Crystals of three elements: mean nearest-neighbour distance and formation energy

Values of mean nearest-neighbour distance and formation energy for 12 crystals of three elements are given below. They were computed with VASP using PBE. The mean atomic mass is not a calculated result. It follows from the chemical formula.

| crystal | structure | mean nearest-neighbour distance (Å) | formation energy (eV/atom) | mean atomic mass (u) |
|---|---|---|---|---|
| LiInO2 | Cmmm | 2.01 | -1.6776 | 38.4 |
| Ni8SiGe3 | P-6m2 | 2.38 | -0.3318 | 59.6 |
| ZnBi2O6 | P4_2/mnm | 2.12 | -0.9283 | 64.4 |
| Cu2ICl | R-3m | 2.72 | -0.0967 | 72.4 |
| In3AsP2 | Cm | 2.60 | -0.2298 | 80.2 |
| MnNi9Pt2 | P4/mmm | 2.55 | -0.0797 | 81.1 |
| Cd5PbSe6 | P3m1 | 2.71 | -0.5724 | 103.6 |
| GaInSb2 | R-3m | 2.94 | 0.0372 | 107.0 |
| ZnCdTe2 | P6_3mc | 2.73 | -0.4398 | 108.2 |
| Ta4CN2 | I4/mmm | 2.16 | -0.8188 | 109.1 |
| TaFeSb | half-Heusler | 2.58 | -0.2924 | 119.5 |
| SnBi2Te4 | I-4m2 | 3.15 | -0.1414 | 149.6 |

Crystals with a larger mean nearest-neighbour distance tend to have a higher formation energy. One exception: mean nearest-neighbour distance is 2.73 Å for ZnCdTe2 and 2.55 Å for MnNi9Pt2, while formation energy is -0.4398 eV/atom for ZnCdTe2 and -0.0797 eV/atom for MnNi9Pt2, so the formation energy of ZnCdTe2 is lower despite its larger mean nearest-neighbour distance. Formation energy ranges from -1.6776 eV/atom for LiInO2 to 0.0372 eV/atom for GaInSb2.